### Substitution energy, density of states near the Fermi level and distance to the site's neighbours of tin-doped crystals

For 14 tin-doped crystals, the substitution energy, density of states near the Fermi level and distance to the site's neighbours were calculated with r2SCAN. The program used was VASP. The table below shows the results.

| crystal | crystal structure | defect | substitution energy (eV) | DOS within 0.4 eV of the Fermi level (states/eV per atom) | mean distance to neighbours (Å) |
|---|---|---|---|---|---|
| Zr2Hf2CN3 | P3m1 | Sn-doped, cell of 32 atoms | 6.67 | 0.274 | 2.33 |
| ZrTiCN | R3m | Sn-doped, cell of 28 atoms | 6.06 | 0.298 | 2.28 |
| Zr3NbC4 | R-3m | Sn-doped, cell of 32 atoms | 5.37 | 0.203 | 2.34 |
| TiH2 | fluorite | Sn-doped, cell of 48 atoms | 5.04 | 0.460 | 2.58 |
| FeSi | CsCl type | Sn-doped, cell of 32 atoms | 3.30 | 0.528 | 2.47 |
| Zr2N | P4_2/mnm | Sn-doped, cell of 24 atoms | 3.01 | 0.469 | 2.54 |
| Al5Co2 | P6_3/mmc | Sn-doped, cell of 28 atoms | 2.18 | 0.276 | 2.65 |
| Si2GeC | P3m1 | Sn-doped, cell of 36 atoms | 1.70 | 0.199 | 2.44 |
| AlRu | CsCl type | Sn-doped, cell of 32 atoms | 1.21 | 0.590 | 2.77 |
| V2AlC | P6_3/mmc | Sn-doped, cell of 32 atoms | 0.82 | 0.563 | 2.84 |
| Mo | bcc | Sn-doped, cell of 32 atoms | 0.55 | 0.562 | 2.81 |
| Nb6BiSb | Pm-3 | Sn-doped, cell of 32 atoms | 0.46 | 0.725 | 2.97 |
| PdSi | P2_13 | Sn-doped, cell of 32 atoms | 0.24 | 0.355 | 2.90 |
| Rh | fcc | Sn-doped, cell of 27 atoms | -0.57 | 1.365 | 2.73 |

The substitution energy is highest for Sn-doped Zr2Hf2CN3, at 6.67 eV, and lowest for Sn-doped Rh, at -0.57 eV. The table shows a tendency for the distance to the site's neighbours to decrease as the substitution energy increases. Some crystals do not fit this tendency. Compare Sn-doped TiH2 and Sn-doped Si2GeC. Sn-doped TiH2 has the higher substitution energy, 5.04 eV against 1.70 eV. Its distance to the site's neighbours, however, is larger: 2.58 Å against 2.44 Å. The energies below describe neutral defects. Any atom added or removed is exchanged with the pure element.